# Calculated minimum direct gap, volume per atom and density of crystals of space group R-3m

For 9 crystals of space group R-3m, the table reports minimum direct gap, volume per atom and density as obtained from calculations with rSCAN. These calculations were carried out in VASP.

| crystal | minimum direct gap (eV) | volume per atom (Å³) | density (g/cm³) |
|---|---|---|---|
| Ge3Sn3N8 | 0.93 | 11.56 | 7.0 |
| InAgO2 | 1.50 | 14.76 | 7.2 |
| RbBiTe2 | 1.54 | 39.31 | 5.8 |
| RbBiS2 | 2.06 | 28.80 | 5.2 |
| ZrTiO4 | 2.13 | 10.09 | 5.6 |
| CaPbS2 | 2.13 | 24.84 | 5.2 |
| KLaTe2 | 2.48 | 39.31 | 4.6 |
| Li5NCl2 | 2.63 | 13.46 | 1.8 |
| NaScO2 | 5.21 | 11.61 | 3.6 |

InAgO2 shows the highest density in the table, with 7.2 g/cm³. Li5NCl2 lies at the other end, with 1.8 g/cm³. Crystals with a higher density tend to have a smaller minimum direct gap. ZrTiO4 runs against this tendency when compared with RbBiS2. Its density is higher, with 5.6 g/cm³ as opposed to 5.2 g/cm³. Its minimum direct gap, however, is larger, with 2.13 eV as opposed to 2.06 eV.